Calculated volume per atom and maximum zone-centre phonon frequency without LO shift of crystals of space group I4mm that contain oxygen

Calculations with PET-OMat-S in UPET 0.3.1 gave the volume per atom and maximum zone-centre phonon frequency without LO shift shown here. The table contains 7 crystals of space group I4mm that contain oxygen. No calculation was needed for the mean atomic mass. The formula determines it.

| crystal | volume per atom (Å³) | max. phonon at Γ, no LO shift (cm⁻¹) | mean atomic mass (u) |
|---|---|---|---|
| ZrWO5 | 20.1 | 977.3 | 51 |
| HfWO5 | 19.8 | 990.8 | 63 |
| NbWO5 | 19.3 | 920.2 | 51 |
| TiWO5 | 18.0 | 976.7 | 45 |
| Sr3TiMoO7 | 13.8 | 624.1 | 43 |
| BaHfNiO4 | 13.6 | 610.6 | 63 |
| Ca3VPO7 | 11.6 | 901.7 | 26 |

The maximum zone-centre phonon frequency without LO shift and the volume per atom tend to rise together. Where the maximum zone-centre phonon frequency without LO shift is higher, the volume per atom is mostly larger too. Against the trend, the volume per atom of HfWO5 is smaller than that of ZrWO5, at 19.8 Å³ against 20.1 Å³. This holds although the maximum zone-centre phonon frequency without LO shift of HfWO5 is higher, at 990.8 cm⁻¹ against 977.3 cm⁻¹.

These calculations do not tell whether each crystal can be made. A few of them have only been described on paper.